The formation energy, mean nearest-neighbour distance and density given here for 12 crystals of space group C2/m were calculated, with PET-OMAD-S as the method and UPET 0.3.1 as the code.

```
crystal,formation energy (eV/atom),mean nearest-neighbour distance (Å),density (g/cm³)
Ti6Al5Ga,-0.4263,2.78,4.4
NaTlSb2Se4,-0.4758,2.87,6.2
Nb4C3N2,-0.5391,2.13,7.0
Mg3SbAs,-0.4777,2.72,3.8
CsK2La3S6,-1.7870,2.97,3.9
AgAu4,-0.0233,2.85,17.6
LiTa2AgTe6,-0.3545,2.78,8.3
Zr2Hf3N5,-1.9617,2.24,11.3
Ta2H,-0.1512,1.92,16.1
TiMo5N6,-0.8116,2.14,8.7
Nb6C5,-0.6954,2.14,7.8
Ta3NbC4,-0.6785,2.21,12.9
```

The highest formation energy belongs to AgAu4, at -0.0233 eV/atom. The lowest belongs to Zr2Hf3N5, at -1.9617 eV/atom. The formation energy does not follow the density in any clear way in this set. The mean formation energy is -1.1041 eV/atom among the 3 crystals that contain nitrogen and -0.5633 eV/atom among all others.